# Table of volume per atom and density: crystals that contain nitrogen

Below are calculated values of the volume per atom and density for 11 crystals that contain nitrogen. The method throughout was MACE-MPA-0, run in MACE 0.3.16. The column of mean atomic mass comes from the chemical formula, not from the calculations.

```
crystal,structure,mean atomic mass (u),volume per atom (Å³),density (g/cm³)
HfSi2N4,Pm,42,12.27,5.62
NbW2CN2,Amm2,83,10.29,13.47
Ti6CN5,P2/m,31,9.61,5.32
TaVCN,R3m,64,10.06,10.65
Ga3InN4,Cm,48,12.64,6.24
ZrNb2N3,I4/mmm,53,11.53,7.66
YSc2GaN4,P4mm,38,12.32,5.13
HfTa2NbN4,P2/m,86,11.14,12.84
ScAl3N4,Pm,23,11.55,3.27
B2SbN3,Cm,31,15.05,3.41
Ta5VN6,P-6,87,10.87,13.24
```

The density is highest for NbW2CN2 (13.47 g/cm³) and lowest for ScAl3N4 (3.27 g/cm³). By and large, the density rises with the mean atomic mass. Crystals whose mean atomic mass is higher tend to have a density that is higher. YSc2GaN4 goes against this: its mean atomic mass is higher than that of Ti6CN5 (38 u against 31 u), yet its density is lower (5.13 g/cm³ against 5.32 g/cm³). Why is YSc2GaN4 less dense than Ti6CN5 when its atoms are heavier? Its volume per atom is 12.32 Å³, against 9.61 Å³, and that more than cancels the extra mass. Averaged over the 3 crystals that contain tantalum, the density is 12.24 g/cm³. For the remainder the average is 6.27 g/cm³.